For 13 point defects in crystals that contain cobalt we computed the maximum atomic spin moment and density of states near the Fermi level with LDA in VASP, and the results are collected in the table. We did not relax the structures with the same method. They had been relaxed with PBEsol before these calculations.

<table>
<tr><th>crystal</th><th>crystal structure</th><th>defect</th><th>max. spin moment of an atom (μB)</th><th>DOS within 0.4 eV of the Fermi level (states/eV per atom)</th></tr>
<tr><td>Al2Co3GeO8</td><td>Imm2</td><td>Co vacancy (4-fold site), cell of 27 atoms</td><td>2.232</td><td>0.40</td></tr>
<tr><td>Ba3SrCo4O12</td><td>Pm</td><td>25% Fe</td><td>1.882</td><td>0.40</td></tr>
<tr><td>MnCo2Sn</td><td>Heusler</td><td>Rh-doped, cell of 32 atoms</td><td>3.073</td><td>0.52</td></tr>
<tr><td>Mn2CoNiP2</td><td>P2_1/m</td><td>12.5% Fe</td><td>2.291</td><td>0.72</td></tr>
<tr><td>Co2Cu</td><td>P-3m1</td><td>Zn-doped, cell of 27 atoms</td><td>1.472</td><td>0.97</td></tr>
<tr><td>AlCo2</td><td>P-3m1</td><td>Al vacancy, cell of 35 atoms</td><td>1.594</td><td>1.15</td></tr>
<tr><td>Co9Pd5</td><td>P3m1</td><td>11.1% Fe</td><td>2.506</td><td>1.17</td></tr>
<tr><td>MnFe2Co4Ni5</td><td>Pmmm</td><td>25% Cu</td><td>2.647</td><td>1.17</td></tr>
<tr><td>Mn2Co21B6</td><td>Fm-3m</td><td>Mn interstitial, cell of 30 atoms</td><td>2.091</td><td>1.19</td></tr>
<tr><td>FeCo</td><td>CsCl type</td><td>W-doped, cell of 32 atoms</td><td>2.518</td><td>1.20</td></tr>
<tr><td>FeCo2Si</td><td>Heusler</td><td>Rh-doped, cell of 32 atoms</td><td>2.521</td><td>1.22</td></tr>
<tr><td>Nb2Co7Mo4</td><td>R3m</td><td>25% Fe</td><td>1.574</td><td>1.36</td></tr>
<tr><td>TaCo2</td><td>cubic Laves</td><td>V-doped, cell of 24 atoms</td><td>0.182</td><td>1.47</td></tr>
</table>

We looked for a trend between the maximum atomic spin moment and the density of states near the Fermi level here and found none worth stating. If we split the table into the 4 crystals that contain manganese and the rest, the mean maximum atomic spin moment comes out at 2.526 μB and 1.831 μB respectively.